## Computed band gap, mean nearest-neighbour distance and lattice parameter c of crystals of space group Cm that contain bromine

The table gives band gap, mean nearest-neighbour distance and lattice parameter c of 7 crystals of space group Cm that contain bromine. These are calculated values, obtained with LDA in SIESTA.

| crystal | band gap (eV) | mean nearest-neighbour distance (Å) | c (Å) |
|---|---|---|---|
| Y2C2IBr | 0.00 | 2.196 | 9.9510 |
| Cs2Ge2Br3Cl3 | 0.17 | 2.804 | 10.5648 |
| Rb3Ge3I6BrCl2 | 0.35 | 2.852 | 9.6898 |
| Rb3Ge3I6Br2Cl | 0.42 | 2.868 | 9.8156 |
| Ta2PdBr3N3 | 0.45 | 2.123 | 8.7577 |
| In2IBr | 0.74 | 3.086 | 12.9624 |
| Cs2Pb2Br3Cl3 | 1.92 | 2.981 | 11.3865 |

The lattice parameter c of In2IBr is the largest in the set (12.9624 Å). The lattice parameter c of Ta2PdBr3N3 is the smallest (8.7577 Å). The trend is positive. Crystals whose mean nearest-neighbour distance is larger usually show a larger lattice parameter c. An exception: Rb3Ge3I6BrCl2 has a larger mean nearest-neighbour distance than Y2C2IBr (2.852 Å, 2.196 Å), but a smaller lattice parameter c (9.6898 Å, 9.9510 Å).